The table below gives change in volume per atom and distance to the site's neighbours for 16 point defects in crystals that contain carbon. All values were obtained from SevenNet-0 calculations carried out in SevenNet.

| crystal | crystal structure | defect | change in volume (%) | mean distance to neighbours (Å) |
|---|---|---|---|---|
| LaNbInC | P6_3mc | 25% Al | -1.89 | 3.34 |
| K2CaC2O6 | R-3m | Sr-doped, cell of 44 atoms | -1.82 | 2.86 |
| Ta2Nb4CN2 | C2 | 25% Pb | 6.49 | 2.65 |
| Hf6C5 | C2/m | 6.67% Cl | 1.20 | 2.48 |
| Mo2C | Pbcn | 12.5% Si | 2.23 | 2.47 |
| Si5Ge4C | R3m | Al-doped, cell of 30 atoms | 0.75 | 2.45 |
| HfC | rock salt | 6.25% F | -0.01 | 2.44 |
| NbC | I4/mmm | 12.5% S, +1.6% biaxial strain in the (001) plane | 3.36 | 2.42 |
| Ge5C3 | Pmm2 | 8.33% P | 3.23 | 2.33 |
| Ti7C2N5 | C2/m | 10% P | 3.24 | 2.31 |
| Ti3Nb2C2N3 | R3m | 25% W | -1.19 | 2.17 |
| TiSiC2 | P3m1 | Ta-doped, cell of 32 atoms | 0.57 | 2.05 |
| Si2Ge2SnC | P3m1 | 25% Ga | -1.96 | 2.02 |
| Si3GeC2 | Imm2 | 25% N | 1.94 | 2.01 |
| Si4GeC3 | P-43m | 8.33% N | -0.29 | 1.91 |
| Si2GeSnC2 | P3m1 | 25% N | 7.49 | 1.75 |

The change in volume per atom ranges from -1.96 % for Si2Ge2SnC with 25% Ga to 7.49 % for Si2GeSnC2 with 25% N. No systematic connection between the distance to the site's neighbours and the change in volume per atom is apparent in these results.